# Crystals of space group P-3m1 that contain iodine: density and volume per atom

The table below gives the density and volume per atom of 8 crystals of space group P-3m1 that contain iodine, calculated with PBE in VASP. The mean atomic mass is not a calculated result but follows directly from the chemical formula.

```json
[
  {"crystal": "Ta3Bi2I3", "density (g/cm³)": 9.227, "volume per atom (Å³)": 30.18, "mean atomic mass (u)": 167.69},
  {"crystal": "Au2I3", "density (g/cm³)": 7.853, "volume per atom (Å³)": 32.76, "mean atomic mass (u)": 154.93},
  {"crystal": "Hf2I3", "density (g/cm³)": 7.515, "volume per atom (Å³)": 32.60, "mean atomic mass (u)": 147.54},
  {"crystal": "Y2I3", "density (g/cm³)": 5.607, "volume per atom (Å³)": 33.08, "mean atomic mass (u)": 111.70},
  {"crystal": "Sc3I2", "density (g/cm³)": 4.981, "volume per atom (Å³)": 25.92, "mean atomic mass (u)": 77.73},
  {"crystal": "Cd3I2", "density (g/cm³)": 4.616, "volume per atom (Å³)": 42.52, "mean atomic mass (u)": 118.21},
  {"crystal": "Sn3I2", "density (g/cm³)": 4.455, "volume per atom (Å³)": 45.47, "mean atomic mass (u)": 121.99},
  {"crystal": "Sr2I", "density (g/cm³)": 3.650, "volume per atom (Å³)": 45.82, "mean atomic mass (u)": 100.71}
]
```

Crystals with a higher density tend, on the whole, to have a smaller volume per atom. Au2I3 and Sc3I2 illustrate an exception: the density of Au2I3 (7.853 g/cm³) is higher than that of Sc3I2 (4.981 g/cm³), but the volume per atom of Au2I3 (32.76 Å³) is larger than that of Sc3I2 (25.92 Å³). The denser crystal is Au2I3, even though its volume per atom is larger than that of Sc3I2. This is because its atoms are heavier on average (154.93 u, compared with 77.73 u). The highest density in the table belongs to Ta3Bi2I3 (9.227 g/cm³). The lowest density belongs to Sr2I (3.650 g/cm³).